Lattice parameter a and density of crystals of space group P-43m that contain tellurium

Calculations with TM, run in VASP 6.6.1, supply the lattice parameter a and density of the 8 crystals of space group P-43m that contain tellurium in the table.

```
crystal,a (Å),density (g/cm³)
Mg3HgTe4,6.4471,4.86
ZnPb3Te4,6.9235,5.99
Mg3ZnTe4,6.3360,4.23
Mg3BeTe4,6.2199,4.09
Zn3HgTe4,6.1814,6.38
ZnHg3Te4,6.4078,7.43
Zn3PbTe4,6.3600,5.90
Mg3CdTe4,6.4425,4.32
```

In this set, the density does not follow the lattice parameter a in any recognizable way.